**Results for crystals of two elements: volume per atom and band gap**

This table summarises the volume per atom and band gap of 9 crystals of two elements. Each value comes from a rev-vdW-DF2 calculation run in Quantum ESPRESSO.

| crystal | volume per atom (Å³) | band gap (eV) |
|---|---|---|
| GeSe (R3m) | 23.052 | 0.464 |
| HgI2 (P4_2/nmc) | 40.714 | 0.948 |
| SnP (R3m) | 26.465 | 0.000 |
| YCl (CsCl type) | 20.341 | 0.000 |
| GaSe (R-3m) | 25.005 | 0.520 |
| HgBr2 (P4_2/nmc) | 33.322 | 1.174 |
| InCl (I4/mmm) | 33.588 | 1.593 |
| CoTe2 (P6_3/mmc) | 23.426 | 0.000 |
| SbP5 (Cm) | 21.130 | 0.224 |

Sorting the table by band gap shows the volume per atom generally increasing as well, with some exceptions. The tendency does not hold for GeSe and SnP. The band gap is 0.464 eV for GeSe and 0.000 eV for SnP, while the volume per atom is 23.052 Å³ and 26.465 Å³ respectively, so the volume per atom of GeSe is smaller.